For 6 crystals that contain titanium, the degrees of spin polarisation near the Fermi level given below were obtained from PBE calculations performed with VASP. The crystal structures had previously been relaxed with PBEsol. Only the mean atomic mass is taken directly from the formula rather than from the calculations.

| crystal | structure | degree of spin polarisation (%) | mean atomic mass (u) |
|---|---|---|---|
| Ca2TiCrO6 | P4/mmm | 100 | 27.60 |
| Ca2TiMnO6 | P4/mmm | 91 | 27.90 |
| Ca2TiVO6 | P4/mmm | 44 | 27.50 |
| TiV3O6 | R3 | 33 | 29.67 |
| TiCo | P4/nmm | 19 | 53.40 |
| YTi2Si2 | P-3m1 | 10 | 48.16 |

The mean atomic mass tends to be lower where the degree of spin polarisation near the Fermi level is higher, although the trend is not strict. One departure from the trend involves Ca2TiCrO6 and Ca2TiVO6: Ca2TiCrO6 has the higher degree of spin polarisation near the Fermi level of the two (100 % versus 44 %) but the higher mean atomic mass (27.60 u versus 27.50 u).

Of all entries, Ca2TiCrO6 shows the highest degree of spin polarisation near the Fermi level, 100 %, and YTi2Si2 the lowest, 10 %. For the 3 crystals that contain calcium, the mean degree of spin polarisation near the Fermi level amounts to 78 %. The remaining crystals average 21 %.